### Elastic constant C12 and Young's modulus of crystals that contain cadmium

Calculations with PET-OMAD-S in UPET 0.3.1 yielded the elastic constant C12 and Young's modulus of 10 crystals that contain cadmium, which are listed below. These results do not imply that all of the crystals can be prepared. Calculations of this kind are silent on that question, and some of the structures are hypothetical.

```
crystal      structure  C12 (GPa)  Young's modulus (GPa)
Sr2AlCdHg4        R-3m      38.47                     19
MgCd5Te3Se3       P3m1      34.95                     36
Cd6TeSe5            R3      41.43                     38
HgCdSe2          P-4m2      31.53                     40
CdAg2GeTe4       I-42m      39.18                     42
Cd7SeS6            R3m      48.31                     44
AlInCdSe4          I-4      25.11                     45
Zn3CdHgS5          R3m      51.81                     66
AlCdPS             R3m      48.76                     78
Mg2CdPI2Cl      P4/mmm      33.10                     78
```

Within this set, the elastic constant C12 does not vary in any consistent way with the Young's modulus. Among the crystals considered, Zn3CdHgS5 has the highest elastic constant C12 (51.81 GPa) and AlInCdSe4 the lowest (25.11 GPa).